**Table of volume per atom, density and formation energy for crystals of space group P3m1 that contain antimony**

For 15 crystals of space group P3m1 that contain antimony I give here the volume per atom, density and formation energy. The values come from my own calculations with r2SCAN, run in VASP 6.6.1. Of the quantities listed, only the mean atomic mass is not a calculated value, because it is given by the formula.

| crystal | volume per atom (Å³) | density (g/cm³) | formation energy (eV/atom) | mean atomic mass (u) |
|---|---|---|---|---|
| In6Sb5As | 34.12 | 5.566 | -0.255 | 114.39 |
| In6SbAs5 | 29.61 | 5.539 | -0.351 | 98.77 |
| AlGa4InSb6 | 30.02 | 5.307 | -0.209 | 95.94 |
| Ga4In2SbAs5 | 25.68 | 5.414 | -0.338 | 83.74 |
| InB2Sb3 | 23.67 | 5.867 | 0.371 | 83.62 |
| Al3In3Sb4P2 | 29.05 | 4.641 | -0.295 | 81.20 |
| Ga2SbAs3 | 26.56 | 5.064 | -0.123 | 81.00 |
| AlGa2Sb2As | 27.05 | 4.961 | -0.287 | 80.81 |
| AlBSb2 | 23.69 | 4.929 | 0.244 | 70.33 |
| InB5Sb4As2 | 18.94 | 5.885 | 0.266 | 67.15 |
| Al2GaSb2N | 23.09 | 4.569 | 0.031 | 63.54 |
| InB5Sb4P2 | 18.21 | 5.454 | 0.215 | 59.82 |
| InB5Sb4N2 | 16.15 | 5.860 | 0.441 | 56.99 |
| Al3SbP2 | 23.25 | 3.150 | -0.500 | 44.11 |
| Al6Sb2P3N | 21.43 | 3.308 | -0.409 | 42.70 |

On the whole, the volume per atom is larger where the mean atomic mass is higher. Compare InB2Sb3 and AlGa2Sb2As. Although the mean atomic mass of InB2Sb3 (83.62 u) is higher than that of AlGa2Sb2As (80.81 u), the volume per atom of InB2Sb3 (23.67 Å³) is smaller than that of AlGa2Sb2As (27.05 Å³).

Another case that does not fit is InB5Sb4As2 compared with Al3SbP2. With 67.15 u against 44.11 u, InB5Sb4As2 has the higher mean atomic mass, and still its volume per atom of 18.94 Å³ is smaller than the 23.25 Å³ I obtain for Al3SbP2. The volume per atom ranges from 16.15 Å³ for InB5Sb4N2 to 34.12 Å³ for In6Sb5As.